Calculated surface energy, mean nearest-neighbour distance, band gap and electron affinity of films with (100) faces

The following table summarises the surface energy, mean nearest-neighbour distance, band gap and electron affinity obtained so far for 13 films with (100) faces. Every value comes from a calculation with HSE06, run in the unnamed code.

```
crystal,crystal structure,film,surface energy (J/m²),mean nearest-neighbour distance (Å),band gap (eV),electron affinity (eV)
Cu2GeSe2S(100),Cmc2_1,11.5 Å,0.1,2.2943,1.496,3.987
GeSn4Te5(100),I4,9.8 Å,0.2,2.8803,1.111,3.541
Cd4HgTe4Se(100),Imm2,4.5 Å,0.2,2.6960,2.548,3.322
Mg2CdSeS2(100),Cmc2_1,12.3 Å,0.5,2.4410,3.556,3.250
Mg2InCuS4(100),I-42m,11.2 Å,1.1,2.3926,2.373,3.386
MgZn2Hg2Te5(100),I-4m2,6.7 Å,0.2,2.6978,1.662,3.761
HfO2(100),P2_1/c,15.1 Å,1.8,2.0458,5.332,2.918
MgAg2GeTe4(100),I-42m,12.7 Å,0.4,2.6386,0.958,5.072
In2CuAgTe2Se2(100),C2,12.2 Å,0.5,2.5594,1.328,4.161
Mg2ZnCdSe4(100),I-42m,11.8 Å,1.1,2.4460,1.530,5.121
SrO2(100),Cmcm,7.7 Å,0.4,1.8012,3.880,1.201
Bi2SO2(100),Pnnm,5.7 Å,0.5,2.2626,2.028,3.737
Ca2PtO4(100),Pbam,8.6 Å,2.0,2.0748,1.454,3.666
```

The band gap ranges from 0.958 eV for MgAg2GeTe4(100) up to 5.332 eV for HfO2(100). There is a general tendency for the band gap to be smaller where the electron affinity is larger, even if not every crystal follows it. The comparison between Mg2ZnCdSe4(100) and GeSn4Te5(100) runs the other way. Although the electron affinity of Mg2ZnCdSe4(100) is larger, at 5.121 eV against 3.541 eV, its band gap is larger, at 1.530 eV against 1.111 eV. Another pair that departs from the tendency is MgZn2Hg2Te5(100) and Ca2PtO4(100). Although the electron affinity of MgZn2Hg2Te5(100) is larger, at 3.761 eV compared with 3.666 eV, its band gap is larger, with 1.662 eV against 1.454 eV for Ca2PtO4(100). For the rest of the table the mean band gap is 2.569 eV, whereas for the 3 crystals that contain germanium it is 1.188 eV.